This table covers 18 point defects in crystals that contain zinc. Their outward shift of the neighbours and maximum shift of a host atom were calculated with Stillinger-Weber using LAMMPS 22 Jul 2025.

```
crystal,crystal structure,defect,mean outward shift of neighbours (Å),max. shift of a host atom (Å)
Zn7TeSe2S4,R3m,"Zn vacancy (site 4 of 7), cell of 41 atoms",-0.212,0.284
Zn6TeSeS4,P3m1,"Zn vacancy (site 4 of 6), cell of 35 atoms",-0.179,0.282
Zn2Cd2Te3Se,Pmm2,"Zn vacancy, cell of 31 atoms",-0.251,0.414
Zn5SeS4,R3m,"Zn vacancy (site 5 of 5), cell of 29 atoms",-0.326,0.336
ZnHgS2,Cm,"Hg-on-Zn antisite (site 1 of 3), cell of 36 atoms",0.142,0.154
Zn3SeS2,R3m,"S-on-Se antisite, cell of 24 atoms",-0.067,0.084
Zn3Te2S,P3m1,"Te vacancy (site 3 of 4), cell of 35 atoms",-0.090,0.141
ZnCd2HgTe4,P3m1,"Cd-on-Zn antisite, cell of 32 atoms",0.112,0.154
Zn3Se2S,P6_3mc,"Zn vacancy (next to 4 Se), cell of 35 atoms",-0.356,0.381
Zn3Te2Se,Cmc2_1,"Zn vacancy (site 1 of 3), cell of 23 atoms",-0.371,0.384
ZnHg2SeS2,P3m1,"Hg-on-Zn antisite, cell of 24 atoms",0.119,0.125
Zn3CdHg2Te6,P3m1,"Hg vacancy (site 1 of 2), cell of 35 atoms",-0.559,0.641
ZnCd2SeS2,I-4m2,"Cd vacancy, cell of 29 atoms",-0.142,0.397
Zn3TeSeS,P3m1,"Zn vacancy (next to 1 S and 3 Te), cell of 23 atoms",-0.201,0.300
Zn2CdHgS4,R3m,"Cd vacancy, cell of 31 atoms",-0.263,0.413
ZnCd6S7,Cm,"Cd vacancy (site 4 of 6), cell of 27 atoms",0.012,0.125
ZnCdSeS,P3m1,"Cd-on-Zn antisite (next to 1 S and 3 Se), cell of 32 atoms",0.102,0.105
Zn3Cd3Se5S,P3m1,"Se vacancy (site 4 of 5), cell of 35 atoms",-0.096,0.118
```

The outward shift of the neighbours and the maximum shift of a host atom mostly move in opposite directions in this table. The Hg-on-Zn antisite in ZnHgS2 runs against this tendency: its outward shift of the neighbours of 0.142 Å is larger than that of the S-on-Se antisite in Zn3SeS2 (-0.067 Å), yet its maximum shift of a host atom, 0.154 Å, is larger than the 0.084 Å of the S-on-Se antisite in Zn3SeS2.

Another exception is formed by the Cd-on-Zn antisite in ZnCd2HgTe4 and the Se vacancy in Zn3Cd3Se5S, since the Cd-on-Zn antisite in ZnCd2HgTe4 combines the larger outward shift of the neighbours (0.112 Å, versus -0.096 Å for the Se vacancy in Zn3Cd3Se5S) with a maximum shift of a host atom that is larger (0.154 Å, versus 0.118 Å). Of the crystals listed, the Hg-on-Zn antisite in ZnHgS2 has the largest outward shift of the neighbours, 0.142 Å, and the Hg vacancy in Zn3CdHg2Te6 the smallest, -0.559 Å.